# Calculated volume per atom, elastic constant C12 and density for crystals of four elements

This table covers 10 crystals of four elements. Their volume per atom, elastic constant C12 and density come from SevenNet-0 calculations run in SevenNet.

```
crystal,volume per atom (Å³),C12 (GPa),density (g/cm³)
Zr2Ti2VN5 (R-3m),10.63,153,6.2
YTiAl2O6 (P-3m1),11.01,131,4.3
SrCaTi2O6 (P4/mmm),12.02,104,4.4
CaLaAlO4 (I4mm),12.32,84,5.2
Cu7HgTe2S6 (P3m1),20.30,68,5.6
SrCaCo2O4 (I4/mmm),13.10,61,4.9
SmY2ClO4 (P4/mmm),17.64,61,5.0
La2MnCoSi2 (P-4m2),20.47,46,6.1
SrGeTeSe6 (P312),29.79,42,4.7
KGeI2Br (P4/mmm),38.73,6,3.8
```

Of all entries, Zr2Ti2VN5 reaches the highest elastic constant C12 (153 GPa) and KGeI2Br the lowest (6 GPa). In most pairs, the crystal with the larger volume per atom has the lower elastic constant C12.

Cu7HgTe2S6 and SrCaCo2O4 run against this tendency: Cu7HgTe2S6 has the larger volume per atom (20.30 Å³ against 13.10 Å³), yet its elastic constant C12 is higher, 68 GPa against 61 GPa. For the rest of the table the mean elastic constant C12 is 53 GPa, compared with 129 GPa for the 3 crystals that contain titanium.